Effective electron mass, mean nearest-neighbour distance, minimum direct gap and effective hole mass in a set of crystals with the zinc-blende structure

The table lists 9 crystals with the zinc-blende structure. For each, it gives the effective electron mass, mean nearest-neighbour distance, minimum direct gap and effective hole mass. All values were calculated with PBE+D4 in VASP 6.6.1.

```
crystal  electron mass (mₑ)  mean nearest-neighbour distance (Å)  minimum direct gap (eV)  hole mass (mₑ)
BeS                     0.4                                 2.09                      5.6             0.5
BeTe                    0.4                                 2.42                      3.6             0.3
AlP                     0.3                                 2.36                      3.4             0.4
AlAs                    0.3                                 2.45                      2.0             0.2
BP                      0.3                                 1.95                      3.4             0.3
BAs                     0.3                                 2.06                      3.3             0.2
ZnTe                    0.1                                 2.64                      1.3             0.2
CdTe                    0.1                                 2.82                      0.7             0.2
InP                     0.1                                 2.55                      0.6             0.1
```

The top value of the mean nearest-neighbour distance belongs to CdTe: 2.82 Å. The bottom value belongs to BP: 1.95 Å. The minimum direct gap tends to go against the mean nearest-neighbour distance. Crystals whose mean nearest-neighbour distance is larger mostly have a minimum direct gap that is smaller. BeTe and BAs break this trend. BeTe has the larger mean nearest-neighbour distance of the two, 2.42 Å against 2.06 Å. Yet its minimum direct gap is larger: 3.6 eV against 3.3 eV. BeS and BAs have nearly the same mean nearest-neighbour distance: 2.09 Å and 2.06 Å. Their minimum direct gap differs clearly: 5.6 eV and 3.3 eV.